# Computed distance to the site's neighbours, change in volume per atom and substitution energy in point defects in crystals that contain oxygen

For 15 point defects in crystals that contain oxygen I calculated the distance to the site's neighbours, change in volume per atom and substitution energy with r2SCAN+rVV10, using the unnamed plane-wave code. The results are in the table.

| crystal | crystal structure | defect | mean distance to neighbours (Å) | change in volume (%) | substitution energy (eV) |
|---|---|---|---|---|---|
| TiO2 | I4_1/amd | Rh-doped, cell of 30 atoms | 1.970 | 0.36 | 8.800 |
| SrTiO3 | I4/mcm | As-doped, cell of 40 atoms | 1.844 | −0.85 | 7.160 |
| Sc2O3 | C2/m | Sn-doped, cell of 30 atoms | 2.085 | 0.96 | 7.159 |
| LiNbO3 | R-3 | P-doped, cell of 40 atoms | 2.560 | 6.75 | 6.934 |
| LiNbO2 | P6_3/mmc | Br-doped, cell of 32 atoms | 2.968 | 26.56 | 6.479 |
| ZnAl2O4 | spinel | As-doped, cell of 28 atoms | 2.118 | 3.56 | 5.388 |
| ScAlGaInO6 | R3 | Mg-doped, cell of 40 atoms | 2.112 | −0.42 | 4.962 |
| Si2N2O | Cmc2_1 | Mn-doped, cell of 40 atoms | 1.822 | 0.79 | 4.227 |
| Sr3Ti2O7 | I4/mmm | S-doped, cell of 48 atoms | 2.322 | 2.66 | 4.189 |
| BaTiO3 | Amm2 | S-doped, cell of 40 atoms | 2.318 | 4.09 | 4.090 |
| CaV2O6 | C2/m | S-doped, cell of 54 atoms | 2.062 | 3.67 | 2.826 |
| ZrSiO4 | I4_1/amd | V-doped, cell of 48 atoms | 1.754 | 1.27 | 2.342 |
| Ba3SnO | Pm-3m | S-doped, cell of 40 atoms | 2.942 | 3.66 | 2.150 |
| Ti3O | P-31c | N-doped, cell of 48 atoms | 2.079 | 0.09 | 1.754 |
| PbO2 | Pbcn | Ga-doped, cell of 24 atoms | 2.002 | −2.73 | −0.578 |

There was a general tendency for a larger distance to the site's neighbours to go with a larger change in volume per atom. One exception was Mg-doped ScAlGaInO6: its distance to the site's neighbours was larger than that of V-doped ZrSiO4 (2.112 Å against 1.754 Å), yet its change in volume per atom was smaller (−0.42 % against 1.27 %).

The distance to the site's neighbours ranged from 1.754 Å for V-doped ZrSiO4 up to 2.968 Å for Br-doped LiNbO2. Br-doped LiNbO2 and S-doped Ba3SnO had nearly the same distance to the site's neighbours (2.968 Å and 2.942 Å) but clearly different change in volume per atom: 26.56 % against 3.66 %. The energies refer to neutral defects, with the pure elements as the source and sink of atoms.